What follows is a table of 8 films that contain gallium with their band gap and mean nearest-neighbour distance. None of the values is measured. All were calculated at the PBEsol level using VASP.

| crystal | crystal structure | film | band gap (eV) | mean nearest-neighbour distance (Å) |
|---|---|---|---|---|
| Ga2InB2P5(100) | I-4m2 | 7.2 Å | 0.000 | 2.136 |
| Al3Ga2As2P3(010) | Cm | 3.9 Å | 1.887 | 2.319 |
| Al2GaCo2(11-20) | P3m1 | 4.0 Å | 0.000 | 2.389 |
| MgGaNi2(110) | Heusler | 4.1 Å | 0.000 | 2.461 |
| Zn3Ga2(10-10) | – | 12 Å, Ga at the surface | 0.000 | 2.620 |
| GaAlSb2(010) | Pmc2_1 | 15.0 Å | 0.567 | 2.641 |
| AlGa2Sb3(100) | Imm2 | 8.7 Å | 0.574 | 2.646 |
| GaIn2(010) | Fmmm | 9.5 Å | 0.000 | 3.022 |

The mean nearest-neighbour distance spans from 2.136 Å for Ga2InB2P5(100) up to 3.022 Å for GaIn2(010). The mean nearest-neighbour distance and the band gap do not appear to be connected in any evident way here.